Crystals of three elements, mean nearest-neighbour distance, minimum optical phonon frequency and minimum direct gap

This entry lists 14 crystals of three elements together with their mean nearest-neighbour distance, minimum optical phonon frequency and minimum direct gap, which I obtained from PBE calculations in the unnamed code.

| crystal | mean nearest-neighbour distance (Å) | min. optical phonon at Γ (cm⁻¹) | minimum direct gap (eV) |
|---|---|---|---|
| Al3GaO6 (R3) | 1.887 | 203.15 | 4.64 |
| NbAlO4 (Pnc2) | 1.902 | 140.64 | 3.33 |
| OsAsP (Pmn2_1) | 2.361 | 135.90 | 1.03 |
| CdRh2O4 (spinel) | 2.088 | 114.63 | 0.79 |
| MgZnO2 (Cmmm) | 1.969 | 71.78 | 2.02 |
| Na3NbSe4 (I-43m) | 2.672 | 59.07 | 1.29 |
| Zr3Ge3N8 (R3) | 1.914 | 55.14 | 1.30 |
| Rb2PtF6 (P-3m1) | 2.213 | 49.88 | 2.61 |
| MgCdSe2 (R3m) | 2.619 | 44.60 | 1.26 |
| MgCdTe2 (P-4m2) | 2.831 | 44.52 | 1.38 |
| Mg4Te3Se (P3m1) | 2.728 | 31.43 | 1.96 |
| Na3LiI4 (R-3m) | 3.184 | 31.32 | 3.67 |
| Hg3S2Cl2 (I2_13) | 2.583 | 17.89 | 1.95 |
| Lu2Ge2O5 (P-3m1) | 2.280 | -188.00 | 1.00 |

Crystals with a higher minimum optical phonon frequency mostly have a smaller mean nearest-neighbour distance, though not without exceptions. An exception I find is OsAsP, whose minimum optical phonon frequency (135.90 cm⁻¹) is higher than that of Zr3Ge3N8 (55.14 cm⁻¹) while its mean nearest-neighbour distance (2.361 Å) is larger than that of Zr3Ge3N8 (1.914 Å). I list imaginary phonon frequencies as negative numbers in the table. Where one appears, the structure is not stable in the form given here.